**Bulk modulus, shear modulus and maximum zone-centre phonon frequency without LO shift of crystals of three elements: calculated values**

The bulk modulus, shear modulus and maximum zone-centre phonon frequency without LO shift of 12 crystals of three elements have been calculated with MACE-MPA-0, using MACE. The results are collected in the following table.

| crystal | structure | bulk modulus (GPa) | shear modulus (GPa) | max. phonon at Γ, no LO shift (cm⁻¹) |
|---|---|---|---|---|
| CrNi2B3 | Amm2 | 237 | 120.92 | 708.6 |
| Zr2Ta5C7 | C2/m | 353 | 219.43 | 686.5 |
| LaScO3 | P2/m | 103 | 43.01 | 551.4 |
| Zr5VN6 | C2/m | 234 | 121.89 | 511.4 |
| ZrCrN2 | P-3m1 | 189 | 98.23 | 476.8 |
| MnFe2Ni9 | P4/mmm | 201 | 101.44 | 267.6 |
| AlCu6Rh | P-6m2 | 143 | 43.34 | 265.8 |
| NbW2Mo2 | C2/m | 313 | 119.55 | 244.7 |
| TaNbRu2 | Pmmm | 214 | 61.23 | 208.9 |
| Zn2NiTe3 | Imm2 | 47 | 16.87 | 207.0 |
| ErAlAu | half-Heusler | 68 | 19.14 | 198.0 |
| Pt3Te2Se4 | C2/m | 47 | 17.42 | 195.7 |

Crystals with a higher shear modulus tend to have a higher maximum zone-centre phonon frequency without LO shift as well. This tendency is not followed by NbW2Mo2 and LaScO3. Although NbW2Mo2 has the higher shear modulus (119.55 GPa, compared with 43.01 GPa for LaScO3), its maximum zone-centre phonon frequency without LO shift of 244.7 cm⁻¹ is lower than the 551.4 cm⁻¹ of LaScO3.